Lattice parameter b and volume per atom across crystals of space group Imma

Let's look at 6 crystals of space group Imma. We use VASP 6.6.1 with PBE+rVV10L to calculate their lattice parameter b and volume per atom, and the table sums them up.

```json
[
  {"crystal": "ZrTiSe4", "b (Å)": 7.55, "volume per atom (Å³)": 23.931},
  {"crystal": "TiMoSe4", "b (Å)": 7.28, "volume per atom (Å³)": 20.785},
  {"crystal": "TiSnSe4", "b (Å)": 7.77, "volume per atom (Å³)": 24.979},
  {"crystal": "TiSnS4", "b (Å)": 7.36, "volume per atom (Å³)": 21.778},
  {"crystal": "BaSnO3", "b (Å)": 8.31, "volume per atom (Å³)": 14.405},
  {"crystal": "HfTiSe4", "b (Å)": 7.50, "volume per atom (Å³)": 23.687}
]
```

In this table, volume per atom and lattice parameter b don't track each other in any clear way. If we scan the volume per atom column, TiSnSe4 comes out on top and BaSnO3 ends up at the bottom.